# Calculated band gaps of crystals of space group Cc

What follows is a table of band gaps for 10 crystals of space group Cc, computed with GPAW 26.7.0 at the HSE06@PBE level. Structural relaxation was done in a separate, earlier step with r2SCAN, and the values here were computed on the resulting structures. Unlike the other columns, the mean atomic mass is not calculated in these runs. It is derived from the formula alone.

\begin{tabular}{lrr}
\hline
crystal & mean atomic mass (u) & band gap (eV) \\
\hline
AlB2N3 & 15.1 & 4.6 \\
Si5GeN8 & 23.2 & 5.8 \\
Ge2SiN4 & 32.8 & 4.2 \\
SiGeSnO6 & 35.0 & 4.6 \\
Na3BSe2S & 38.5 & 3.2 \\
SiGeSnS6 & 45.8 & 2.8 \\
SnO2 & 50.2 & 3.9 \\
LiAsSe2 & 60.0 & 1.2 \\
SiGeSnSe6 & 77.0 & 2.0 \\
SiGeSnTe6 & 109.4 & 0.8 \\
\hline
\end{tabular}

Looking at the band gap and the mean atomic mass side by side, one tends to fall as the other rises: a larger band gap mostly comes with a lower mean atomic mass. Set against AlB2N3, Si5GeN8 breaks the pattern: with 5.8 eV its band gap is larger than the 4.6 eV of AlB2N3, but with 23.2 u its mean atomic mass is higher than the 15.1 u of AlB2N3. Of all entries, Si5GeN8 has the largest band gap, at 5.8 eV, while SiGeSnTe6 has the smallest band gap, at 0.8 eV.